# Crystals that contain hafnium: mean nearest-neighbour distance and formation energy

This table summarizes mean nearest-neighbour distance and formation energy of 19 crystals that contain hafnium, as computed at the MACE-MPA-0 level with MACE. The mean atomic mass is not a calculated result but follows from the formula.

```
crystal        structure  mean atomic mass (u)  mean nearest-neighbour distance (Å)  formation energy (eV/atom)
MgHfAl2O6           Pmma                  35.3                                 1.93                      -3.130
Sr3ZrHfRuO9         P3m1                  51.8                                 2.20                      -2.935
Hf6CN5              C2/m                  96.1                                 2.25                      -1.725
Zr3Hf2Se10          R-3m                  94.7                                 2.71                      -1.093
ZrHfNbGeO8          P222                  46.9                                 1.94                      -2.928
Hf4CN3             Pm-3m                  96.0                                 2.27                      -1.671
HfV            CsCl type                 114.7                                 2.87                       0.182
Ba2Sc4ZrHfO12         Pm                  45.8                                 2.15                      -3.407
HfNbPb2O6           P4mm                  78.2                                 2.12                      -2.393
Hf2TiMoSi4          Pmm2                  76.6                                 2.60                      -0.401
BaEuHfTiO6         F-43m                  61.2                                 2.18                      -3.367
HfSiO4            P2_1/m                  45.1                                 1.74                      -3.159
HfO2                Pbcn                  70.2                                 2.04                      -3.716
HfTa3Cr2N6          Pmm2                  75.8                                 2.14                      -0.936
HfZn2GeO6             R3                  47.8                                 1.96                      -2.218
Hf3NbO8             Pmm2                  63.0                                 2.04                      -3.397
SrHf2SnO6         P4/mmm                  65.9                                 2.24                      -3.055
Sr3ZrHfSnO9         Amm2                  53.0                                 2.20                      -3.076
Zr3Hf2N5            C2/m                  70.1                                 2.26                      -1.783
```

Among all entries, HfV has the highest formation energy at 0.182 eV/atom, while HfO2 has the lowest at -3.716 eV/atom. In general, formation energy and mean atomic mass rise together in this set.

Compared with HfO2, ZrHfNbGeO8 has a higher formation energy (-2.928 eV/atom versus -3.716 eV/atom) and yet a lower mean atomic mass (46.9 u versus 70.2 u). Crystals that contain oxygen (12 in total) have a mean formation energy of -3.065 eV/atom, against -1.061 eV/atom for the others.